### Band gaps across crystals of space group Amm2 that contain oxygen

Below are 7 crystals of space group Amm2 that contain oxygen. The band gaps in the table come from r2SCAN calculations run in GPAW. The crystal structures were relaxed with PBE beforehand, and these calculations use those geometries. The calculations do not produce the mean atomic mass. It is taken from the formula.

```json
[
  {"crystal": "SnPbO3", "mean atomic mass (u)": 75, "band gap (eV)": 1.5},
  {"crystal": "BaSrZr2O6", "mean atomic mass (u)": 50, "band gap (eV)": 3.8},
  {"crystal": "Sr2HfTiO6", "mean atomic mass (u)": 50, "band gap (eV)": 3.2},
  {"crystal": "Zr3HfO8", "mean atomic mass (u)": 48, "band gap (eV)": 4.7},
  {"crystal": "Na2TaNbO6", "mean atomic mass (u)": 42, "band gap (eV)": 4.2},
  {"crystal": "Li2TaNbO6", "mean atomic mass (u)": 38, "band gap (eV)": 3.9},
  {"crystal": "Li8SiGeO8", "mean atomic mass (u)": 16, "band gap (eV)": 5.1}
]
```

The band gap and the mean atomic mass tend to move in opposite directions in this table. Compare Zr3HfO8 with Li2TaNbO6: at 4.7 eV against 3.9 eV, the band gap of Zr3HfO8 is larger, while its mean atomic mass of 48 u is higher than the 38 u of Li2TaNbO6. SnPbO3 sits at the low end with a band gap of 1.5 eV, and Li8SiGeO8 at the high end with 5.1 eV.